Below are 8 films with (001) faces that contain oxygen with their mean nearest-neighbour distance, surface energy and band gap. All values were calculated with r2SCAN in VASP 6.6.1.

```
crystal        crystal structure    film  mean nearest-neighbour distance (Å)  surface energy (J/m²)  band gap (eV)
KTcO4(001)                I4_1/a  12.6 Å                                 1.89                   0.20            3.7
BaWO4(001)                I4_1/a  12.5 Å                                 1.95                   0.45            5.0
Sr2VO4(001)               I4/mmm   6.3 Å                                 2.14                   0.73            0.0
In2O3(001)                  C2/m   6.6 Å                                 2.15                   0.90            1.4
Al2Ge2O7(001)               C2/c   4.6 Å                                 1.69                   1.59            4.0
SnO2(001)                   Pbcn  13.1 Å                                 2.02                   1.75            1.1
SiGeO4(001)               P2_1/c   7.0 Å                                 1.69                   1.89            3.6
ScTaO4(001)                 P2_1  10.3 Å                                 1.99                   1.94            3.7
```

ScTaO4(001) has the highest surface energy in the table, at 1.94 J/m², and KTcO4(001) the lowest, at 0.20 J/m². The band gap does not follow the surface energy in any clear way in this set.